For 8 crystals of space group P2_1/c that contain germanium we list here the bulk modulus, Debye temperature, lattice parameter a and shear modulus, which were obtained from calculations with MACE-MPA-0, carried out in MACE.

\begin{tabular}{lrrrr}
\hline
crystal & bulk modulus (GPa) & elastic Debye temperature (K) & a (Å) & shear modulus (GPa) \\
\hline
Ca2GeO4 & 70.65 & 426 & 5.91 & 34.4 \\
Ge2O3 & 97.47 & 449 & 7.03 & 52.0 \\
Ti2SiGe & 145.05 & 504 & 7.35 & 75.9 \\
Ni2SiGe & 147.75 & 427 & 6.72 & 63.5 \\
MgSc2GeO6 & 159.94 & 664 & 5.07 & 86.5 \\
Pt2SiGe & 164.83 & 267 & 7.42 & 51.2 \\
HfGeO4 & 185.24 & 525 & 5.55 & 98.1 \\
Cd2SiGeO6 & 198.75 & 594 & 5.21 & 103.8 \\
\hline
\end{tabular}

The lattice parameters a range from 5.07 Å for MgSc2GeO6 up to 7.42 Å for Pt2SiGe. The lattice parameter a and the Debye temperature tend to run in opposite directions: where the lattice parameter a is larger, the Debye temperature is mostly lower.

The tendency does not hold everywhere. Compared with Ca2GeO4, Ti2SiGe has the larger lattice parameter a (7.35 Å against 5.91 Å) but a Debye temperature that is higher, 504 K against 426 K. Although the lattice parameter a of Ti2SiGe (7.35 Å) is close to that of Pt2SiGe (7.42 Å), the two are clearly apart in Debye temperature, with 504 K against 267 K. The 5 crystals that contain oxygen have a mean lattice parameter a of 5.75 Å, whereas the others average 7.16 Å.